## Gap between filled and empty levels and outward shift of the neighbours for a set of point defects in crystals that contain sulfur

The following table contains calculated values of the gap between filled and empty levels and outward shift of the neighbours for 10 point defects in crystals that contain sulfur. The calculations were carried out in Quantum ESPRESSO 7.5 with LDA.

```
crystal,crystal structure,defect,gap between filled and empty levels (eV),mean outward shift of neighbours (Å)
ZnS,zinc blende,"S vacancy, cell of 31 atoms",2.350,-0.35
CdHgSeS,P3m1,"Hg vacancy, cell of 35 atoms",0.000,-0.30
Al2CdS4,spinel,"S vacancy, cell of 27 atoms",1.334,-0.22
Cd6TeSe2S3,Cm,"S vacancy (site 1 of 3), cell of 35 atoms",0.828,-0.18
Zn4SeS3,P3m1,"Zn vacancy (site 1 of 4), cell of 31 atoms",0.000,-0.07
MoSeS,P6_3mc,"Se vacancy, cell of 23 atoms",0.127,-0.04
KNa5S6,Amm2,"Na vacancy (site 1 of 3), cell of 35 atoms",0.000,0.01
Sn6Te2SeS3,C2/m,"Se-on-S antisite (site 2 of 2), cell of 24 atoms",0.000,0.06
Cd2SeS,Pmn2_1,"Se-on-S antisite, cell of 32 atoms",0.590,0.09
ZnCd3S4,Cm,"Cd-on-Zn antisite, cell of 32 atoms",1.052,0.17
```

No clear relation between the gap between filled and empty levels and the outward shift of the neighbours is seen in this table.